Computed maximum atomic spin moment and distance to the site's neighbours of point defects in crystals that contain silicon

The table below lists 11 point defects in crystals that contain silicon with their maximum atomic spin moment and distance to the site's neighbours. All of these values come from PBEsol calculations run in VASP 6.6.1.

```
crystal     crystal structure                      defect  max. spin moment of an atom (μB)  mean distance to neighbours (Å)
GaNi6Si                P4/mmm  Cu-doped, cell of 32 atoms                               0.1                            2.512
TiSiC2                   P3m1   N-doped, cell of 36 atoms                               0.1                            1.948
FeSi                    P2_13                       25% P                               0.3                            2.531
ZrCoNiSi2               I-4m2  Ta-doped, cell of 25 atoms                               0.3                            2.936
Mg2SiGeN4                  Pc   C-doped, cell of 32 atoms                               0.3                            2.000
Si3N4                  P6_3/m   C-doped, cell of 28 atoms                               0.3                            1.815
SiBi12O20                 I23   N-doped, cell of 33 atoms                               0.4                            2.236
YNbSi2O8                  I-4   F-doped, cell of 24 atoms                               0.5                            1.962
Al2SiO5                  Pnma   N-doped, cell of 32 atoms                               0.5                            1.708
Co4SiGe                Pmc2_1                    12.5% Fe                               1.3                            2.524
CdCu2SiSe4                I-4                    12.5% Mn                               3.7                            2.449
```

If you scan the distance to the site's neighbours column, the top value belongs to Ta-doped ZrCoNiSi2 with 2.936 Å and the bottom value to N-doped Al2SiO5 with 1.708 Å. Sorting by maximum atomic spin moment tells you little about the distance to the site's neighbours. The two don't follow each other in any obvious way in this set. The 3 crystals that contain oxygen have a mean distance to the site's neighbours of 1.969 Å. For the rest, the mean is 2.339 Å.